### Table: effective hole mass, formation energy and volume per atom of crystals of four elements

Calculated effective hole mass, formation energy and volume per atom for 7 crystals of four elements are tabulated here. Method: rev-vdW-DF2, program: VASP. The atomic mass column is taken from the formula and was not calculated.

| crystal | hole mass (mₑ) | formation energy (eV/atom) | volume per atom (Å³) | mean atomic mass (u) |
|---|---|---|---|---|
| TaPb2BiO6 (Pmm2) | 1.415 | -1.852 | 16.96 | 90 |
| Mo4Te5SeS2 (Cm) | 1.624 | -0.468 | 22.86 | 97 |
| PtSn2Se2S4 (P-3m1) | 1.083 | -0.419 | 22.25 | 80 |
| SnPbTeSe (Pmn2_1) | 0.239 | -0.385 | 30.95 | 133 |
| Ge4TeSe2S (Cm) | 0.409 | -0.219 | 24.12 | 76 |
| AlB3P2N2 (P-6m2) | 0.211 | -0.129 | 13.41 | 19 |
| Ga2B2AsN3 (P-6m2) | 0.183 | 0.267 | 14.10 | 35 |

The formation energy ranges from -1.852 eV/atom for TaPb2BiO6 to 0.267 eV/atom for Ga2B2AsN3. Where the effective hole mass is larger, the formation energy is lower in most cases. The comparison between Mo4Te5SeS2 and TaPb2BiO6 breaks the pattern. The effective hole mass is 1.624 mₑ for Mo4Te5SeS2 and 1.415 mₑ for TaPb2BiO6, but the formation energy of Mo4Te5SeS2, -0.468 eV/atom, is higher than the -1.852 eV/atom found for TaPb2BiO6. Some of these crystals exist only on paper, and the calculations do not tell which of them can be made.